**Table of volume per atom, c-axis Drude plasma energy and c-axis product of resistivity and mean free path for crystals of space group P6_3/mmc**

Using the unnamed code and r2SCAN, we obtained the volume per atom, c-axis Drude plasma energy and c-axis product of resistivity and mean free path of 18 crystals of space group P6_3/mmc, listed in the table that follows. The mean atomic mass in the table is not a calculated quantity. It follows directly from the chemical formula.

| crystal | volume per atom (Å³) | mean atomic mass (u) | c-axis Drude plasma energy (eV) | c-axis product of resistivity and mean free path (×10⁻¹⁶ Ω m²) |
|---|---|---|---|---|
| La | 37.25 | 138.9 | 4.407 | 10.84 |
| BaZnSi | 26.90 | 76.9 | 1.262 | 114.84 |
| SrZnSi | 23.83 | 60.4 | 0.916 | 175.41 |
| SrPdAs | 23.73 | 89.7 | 1.136 | 75.82 |
| LaZnSi | 22.53 | 77.5 | 2.792 | 21.99 |
| TaGe | 21.75 | 126.8 | 5.762 | 8.12 |
| TiGe | 21.38 | 60.2 | 2.548 | 32.16 |
| Zr2S | 20.44 | 71.5 | 3.071 | 22.90 |
| Hf2S | 19.38 | 129.7 | 2.993 | 26.63 |
| Ti2In | 18.39 | 70.2 | 4.415 | 6.89 |
| Au | 17.55 | 197.0 | 8.854 | 9.01 |
| LiAuGe | 16.61 | 92.2 | 7.892 | 9.54 |
| Ti2Al | 16.45 | 40.9 | 3.856 | 9.82 |
| Ti2S | 16.06 | 42.6 | 2.009 | 30.00 |
| Ga2Re | 16.00 | 108.6 | 3.222 | 20.83 |
| Cu | 11.45 | 63.5 | 8.908 | 7.03 |
| OsB2 | 9.03 | 70.6 | 4.830 | 10.85 |
| RuB2 | 8.86 | 40.9 | 5.619 | 7.52 |

At the top end of the c-axis Drude plasma energy values sits Cu with 8.908 eV. At the bottom end is SrZnSi with 0.916 eV. The c-axis Drude plasma energy and the c-axis product of resistivity and mean free path largely run against each other here: a higher c-axis Drude plasma energy usually comes with a smaller c-axis product of resistivity and mean free path.

One departure concerns Au and Ti2In. With 8.854 eV, Au has a higher c-axis Drude plasma energy than Ti2In with 4.415 eV, but its c-axis product of resistivity and mean free path is larger: 9.01 ×10⁻¹⁶ Ω m² compared with 6.89 ×10⁻¹⁶ Ω m². Splitting the table, we find a mean c-axis Drude plasma energy of 1.657 eV for the 3 crystals that contain silicon and of 4.635 eV for all others.